# Results for crystals of space group P4/nmm that contain fluorine: volume per atom and effective electron mass

The values below are volume per atom and effective electron mass of 14 crystals of space group P4/nmm that contain fluorine, computed with r2SCAN as implemented in VASP.

\begin{tabular}{lrr}
\hline
crystal & volume per atom (Å³) & electron mass (mₑ) \\
\hline
BaIF & 29.25 & 0.479 \\
SrIF & 27.62 & 0.445 \\
BaBrF & 25.43 & 0.521 \\
BaScGeF & 25.30 & 2.392 \\
BaMnSbF & 24.65 & 1.965 \\
BaClF & 23.33 & 0.553 \\
SrBrF & 21.97 & 0.517 \\
CaMnSbF & 20.13 & 2.100 \\
SrClF & 19.82 & 0.551 \\
SrAgSF & 18.87 & 0.376 \\
GeClF & 17.22 & 0.502 \\
CaClF & 17.16 & 0.644 \\
CaHgF4 & 13.95 & 0.573 \\
Na2InH4O4F & 12.29 & 0.538 \\
\hline
\end{tabular}

Across the table, knowing the volume per atom of a crystal says little about its effective electron mass. In the series BaClF 0.553 mₑ, BaBrF 0.521 mₑ, BaIF 0.479 mₑ, one element moves down its group, and the effective electron mass falls at each step. The largest effective electron mass in the table belongs to BaScGeF (2.392 mₑ), the smallest to SrAgSF (0.376 mₑ).